# Crystals that contain gallium: basal-plane lattice thermal conductivity at 300 K, maximum zone-centre phonon frequency without LO shift and volume per atom

This table gives basal-plane lattice thermal conductivity at 300 K, maximum zone-centre phonon frequency without LO shift and volume per atom for 10 crystals that contain gallium, all values calculated with PET-MAD-S 1.6+D3(BJ) in UPET 0.3.1.

| crystal | structure | basal-plane lattice thermal conductivity at 300 K (W/(m K)) | max. phonon at Γ, no LO shift (cm⁻¹) | volume per atom (Å³) |
|---|---|---|---|---|
| Ga3In2Sb5 | I-4m2 | 14.2 | 220 | 30.8 |
| AlGa4Sb5 | R3m | 41.6 | 326 | 28.5 |
| GaP | wurtzite | 110.4 | 370 | 19.9 |
| AlGa4As5 | R3m | 35.7 | 381 | 22.5 |
| GaAsS4 | I-4 | 4.9 | 409 | 23.4 |
| GaAlP2 | P3m1 | 63.5 | 442 | 20.1 |
| AlGa4P5 | R3m | 64.2 | 464 | 20.0 |
| Ga3In2N5 | I-4m2 | 94.4 | 676 | 12.8 |
| GaInO3 | P6_3/mmc | 25.0 | 681 | 11.4 |
| AlGa4N5 | R3m | 156.1 | 794 | 11.1 |

Basal-plane lattice thermal conductivity at 300 K and volume per atom tend to move in opposite directions, a higher basal-plane lattice thermal conductivity at 300 K mostly going with a smaller volume per atom. GaAlP2 departs from this: its basal-plane lattice thermal conductivity at 300 K is higher than that of GaInO3 (63.5 W/(m K) against 25.0 W/(m K)), yet its volume per atom is larger (20.1 Å³ against 11.4 Å³). AlGa4N5 has the highest basal-plane lattice thermal conductivity at 300 K in the table, at 156.1 W/(m K), and GaAsS4 the lowest, at 4.9 W/(m K).